Bulk modulus, minimum optical phonon frequency and mean nearest-neighbour distance across crystals that contain aluminium

This table covers 11 crystals that contain aluminium. Their bulk modulus, minimum optical phonon frequency and mean nearest-neighbour distance were calculated in VASP at the PBE level. Mean atomic masses come from the chemical formulas, not from the calculations.

\begin{tabular}{lrrrr}
\hline
crystal & bulk modulus (GPa) & min. optical phonon at Γ (cm⁻¹) & mean nearest-neighbour distance (Å) & mean atomic mass (u) \\
\hline
Al4P3N (Amm2) & 92.9 & 101 & 2.1575 & 27 \\
YAl3N4 (Cmmm) & 209.0 & 130 & 2.0934 & 28 \\
AlGaCu2O4 (P-3m1) & 158.3 & 61 & 1.9018 & 36 \\
BaSrAl8 (Cmmm) & 53.6 & 64 & 2.8373 & 44 \\
ScAlIn2O4 (P-3m1) & 125.2 & 39 & 2.1048 & 46 \\
Al3Rh (Cu3Au type) & 137.9 & 130 & 2.7394 & 46 \\
Al4Ni3Rh (Im-3m) & 166.5 & 110 & 2.5368 & 48 \\
Al3In (Cu3Au type) & 59.2 & 78 & 3.0067 & 49 \\
Al4RhRu3 (Im-3m) & 202.8 & 108 & 2.5994 & 64 \\
Al2AgPd (Heusler) & 126.6 & 99 & 2.7144 & 67 \\
AlGa3Sb4 (P3m1) & 45.1 & 35 & 2.6912 & 90 \\
\hline
\end{tabular}

On the whole, entries whose minimum optical phonon frequency is higher also show a higher bulk modulus. Despite a minimum optical phonon frequency of 101 cm⁻¹, higher than the 61 cm⁻¹ of AlGaCu2O4, Al4P3N has a bulk modulus of 92.9 GPa, which is lower than the 158.3 GPa of AlGaCu2O4. Mean bulk modulus: 169.1 GPa for the 3 crystals that contain rhodium, 108.7 GPa for the others. In this set, the bulk modulus is highest for YAl3N4 (209.0 GPa) and lowest for AlGa3Sb4 (45.1 GPa).